## Mean nearest-neighbour distance and density of states near the Fermi level of films with (10-10) faces

Below, 11 films with (10-10) faces are listed together with their mean nearest-neighbour distance and density of states near the Fermi level. All values were computed in VASP with PBEsol.

```json
[
  {"crystal": "ScHfSi(10-10)", "crystal structure": "P6_3/mmc", "film": "16.1 Å", "mean nearest-neighbour distance (Å)": 2.7476, "DOS within 0.2 eV of the Fermi level (states/eV per atom)": 1.0},
  {"crystal": "Cu5W(10-10)", "crystal structure": "P6_322", "film": "11.6 Å", "mean nearest-neighbour distance (Å)": 2.4945, "DOS within 0.2 eV of the Fermi level (states/eV per atom)": 0.8},
  {"crystal": "CrSb(10-10)", "crystal structure": "NiAs type", "film": "10.3 Å", "mean nearest-neighbour distance (Å)": 2.6822, "DOS within 0.2 eV of the Fermi level (states/eV per atom)": 0.5},
  {"crystal": "ScHf5(10-10)", "crystal structure": "P-62m", "film": "19.1 Å", "mean nearest-neighbour distance (Å)": 3.0429, "DOS within 0.2 eV of the Fermi level (states/eV per atom)": 0.8},
  {"crystal": "Al(10-10)", "crystal structure": "hcp", "film": "12.3 Å", "mean nearest-neighbour distance (Å)": 2.7952, "DOS within 0.2 eV of the Fermi level (states/eV per atom)": 0.4},
  {"crystal": "InAuO2(10-10)", "crystal structure": "R-3m", "film": "4.8 Å", "mean nearest-neighbour distance (Å)": 2.0207, "DOS within 0.2 eV of the Fermi level (states/eV per atom)": 0.9},
  {"crystal": "Zn(10-10)", "crystal structure": "–", "film": "12 Å, Zn at the surface", "mean nearest-neighbour distance (Å)": 2.6423, "DOS within 0.2 eV of the Fermi level (states/eV per atom)": 0.3},
  {"crystal": "TiS(10-10)", "crystal structure": "NiAs type", "film": "8.3 Å", "mean nearest-neighbour distance (Å)": 2.3772, "DOS within 0.2 eV of the Fermi level (states/eV per atom)": 1.1},
  {"crystal": "Hf(10-10)", "crystal structure": "hcp", "film": "11.0 Å", "mean nearest-neighbour distance (Å)": 3.0520, "DOS within 0.2 eV of the Fermi level (states/eV per atom)": 1.3},
  {"crystal": "MgPdO2(10-10)", "crystal structure": "R-3m", "film": "4.4 Å", "mean nearest-neighbour distance (Å)": 1.9967, "DOS within 0.2 eV of the Fermi level (states/eV per atom)": 0.7},
  {"crystal": "Ni2P(10-10)", "crystal structure": "P-62m", "film": "15.1 Å", "mean nearest-neighbour distance (Å)": 2.2117, "DOS within 0.2 eV of the Fermi level (states/eV per atom)": 0.6}
]
```

The highest density of states near the Fermi level in the table belongs to Hf(10-10) (1.3 states/eV per atom), the lowest density of states near the Fermi level to Zn(10-10) (0.3 states/eV per atom). Mean nearest-neighbour distance and density of states near the Fermi level do not appear to be related in any clear way here. For ScHf5(10-10) and Hf(10-10), the mean nearest-neighbour distance is almost the same (3.0429 Å versus 3.0520 Å), whereas the density of states near the Fermi level differs clearly (0.8 states/eV per atom versus 1.3 states/eV per atom). For the crystals that contain hafnium, 3 in number, the density of states near the Fermi level averages 1.0 states/eV per atom. The others average 0.7 states/eV per atom.